# Results for bismuth-doped crystals: change in volume per atom and maximum gap near the Fermi level

Each row is one of 11 bismuth-doped crystals. The columns hold the change in volume per atom and maximum gap near the Fermi level. We calculated them in VASP 6.6.1 with PBE+D3(BJ).

| crystal | crystal structure | defect | change in volume (%) | max. gap near the Fermi level (eV) |
|---|---|---|---|---|
| PtSnS4 | P-3m1 | Bi-doped, +2% biaxial strain in the (0001) plane, cell of 24 atoms | -1.198 | 0.50 |
| Ga2TeSe | R3m | Bi-doped, −1% biaxial strain in the (0001) plane, cell of 28 atoms | -0.338 | 0.32 |
| WMo3Te2Se6 | P3m1 | Bi-doped, cell of 36 atoms | -0.093 | 0.38 |
| WMoTe2Se2 | P3m1 | Bi-doped, cell of 24 atoms | -0.006 | 0.35 |
| ScAsTeSe2 | R3m | Bi-doped, cell of 35 atoms | 0.001 | 0.32 |
| W3MoTe4Se4 | Pmm2 | Bi-doped, cell of 24 atoms | 0.287 | 0.56 |
| SbSI | Pnma | Bi-doped, cell of 24 atoms | 0.456 | 1.53 |
| Sb2S3 | R-3m | Bi-doped, +1.5% biaxial strain in the (0001) plane, cell of 35 atoms | 0.806 | 0.35 |
| NiPS3 | C2/m | Bi-doped, cell of 30 atoms | 1.499 | 0.22 |
| MgAl2Se2S2 | R-3m | Bi-doped, −2.4% biaxial strain in the (0001) plane, cell of 28 atoms | 2.691 | 1.42 |
| WSeS | P-6m2 | Bi-doped, cell of 24 atoms | 5.348 | 0.48 |

Of all crystals here, Bi-doped WSeS has the largest change in volume per atom: 5.348 %. Bi-doped PtSnS4 has the smallest change in volume per atom: -1.198 %. Sort the crystals by the maximum gap near the Fermi level, and the change in volume per atom shows no clear pattern. The 6 crystals that contain sulfur have a mean change in volume per atom of 1.600 %. For the others the mean is -0.030 %.